Crystals that contain phosphorus compared by density and volume per atom

The table below lists the density and volume per atom of 13 crystals that contain phosphorus, calculated with r2SCAN in VASP 6.6.1. Unlike the other columns, the mean atomic mass is not computed but simply read off from the formula.

<table>
<tr><th>crystal</th><th>structure</th><th>mean atomic mass (u)</th><th>density (g/cm³)</th><th>volume per atom (Å³)</th></tr>
<tr><td>Pb2P</td><td>rutile</td><td>148.5</td><td>7.7</td><td>32.08</td></tr>
<tr><td>BiP</td><td>WC type</td><td>120.0</td><td>8.0</td><td>24.93</td></tr>
<tr><td>LaP</td><td>rock salt</td><td>84.9</td><td>5.1</td><td>27.91</td></tr>
<tr><td>Sn3P2</td><td>P-3m1</td><td>83.6</td><td>5.7</td><td>24.24</td></tr>
<tr><td>Ga3Sb2P</td><td>Imm2</td><td>80.6</td><td>5.2</td><td>25.67</td></tr>
<tr><td>Ga2SbP</td><td>P-4m2</td><td>73.0</td><td>5.0</td><td>24.30</td></tr>
<tr><td>InP</td><td>CsCl type</td><td>72.9</td><td>6.1</td><td>19.92</td></tr>
<tr><td>In3P2N</td><td>P3m1</td><td>70.1</td><td>5.2</td><td>22.19</td></tr>
<tr><td>Ga4SbP3</td><td>Pm</td><td>61.7</td><td>4.6</td><td>22.21</td></tr>
<tr><td>SnP2</td><td>P6/mmm</td><td>60.2</td><td>5.0</td><td>19.96</td></tr>
<tr><td>Ga4P3N</td><td>P3m1</td><td>48.2</td><td>4.5</td><td>17.96</td></tr>
<tr><td>Ga4P3N</td><td>P-43m</td><td>48.2</td><td>4.5</td><td>17.73</td></tr>
<tr><td>AlP</td><td>P6_3/mmc</td><td>29.0</td><td>2.5</td><td>19.56</td></tr>
</table>

In general, where the volume per atom is larger, the mean atomic mass is higher too, with some exceptions. Ga4SbP3 does not fit this tendency. Its volume per atom is larger than that of InP (22.21 Å³ against 19.92 Å³), yet its mean atomic mass is lower (61.7 u against 72.9 u). On average, the volume per atom comes to 19.29 Å³ for the 3 crystals that contain nitrogen and to 24.08 Å³ for the remaining ones. Looking at the volume per atom, Ga4P3N (P-43m) is at the low end of the table with 17.73 Å³ and Pb2P at the high end with 32.08 Å³.